# Computed Fermi velocity and density of states near the Fermi level across crystals that contain niobium

The table lists the Fermi velocity and density of states near the Fermi level of 17 crystals that contain niobium, calculated with PBEsol in Elk. The crystal structures had been relaxed beforehand with r2SCAN. Unlike the other columns, the mean atomic mass comes from the formula alone.

```
crystal	mean Fermi velocity (×10⁵ m/s)	mean atomic mass (u)	DOS within 0.2 eV of the Fermi level (states/eV per atom)
NbC (rock salt)	8.0	52.46	0.37
NbMo3 (Cmmm)	7.0	95.19	0.51
NbSi2 (I4/mmm)	6.7	49.69	0.32
NbMoN2 (P-3m1)	6.0	54.22	0.40
MgNbPt2 (P4/mmm)	5.9	126.84	0.40
Ta3Nb (Fm-3m)	5.5	158.94	1.40
NbRh3 (Cu3Au type)	5.2	100.41	0.57
NbS (NiAs type)	5.1	62.48	0.68
NbPd3 (I4/mmm)	4.5	103.04	0.48
Nb3Pd (Cmmm)	4.5	96.28	0.85
Nb3Au (Cmmm)	4.5	118.92	0.72
TiNbMo2 (Imm2)	4.2	83.17	0.86
Nb3Cu (Cmmm)	4.2	85.57	0.83
NbTe (NiAs type)	3.9	110.25	0.50
TaNbRu2 (P4/mmm)	3.9	119.00	0.89
NbCo2Ru (P4/mmm)	3.2	77.96	1.04
NbGe (zinc blende)	3.0	82.77	1.12
```

On the whole, the Fermi velocity falls as the density of states near the Fermi level rises. For Ta3Nb and NbTe the order is different: Ta3Nb has the higher density of states near the Fermi level (1.40 states/eV per atom versus 0.50 states/eV per atom), while its Fermi velocity (5.5 ×10⁵ m/s) is higher than that of NbTe (3.9 ×10⁵ m/s). Of all the entries, NbC has the highest Fermi velocity, at 8.0 ×10⁵ m/s. The lowest Fermi velocity, 3.0 ×10⁵ m/s, is found for NbGe.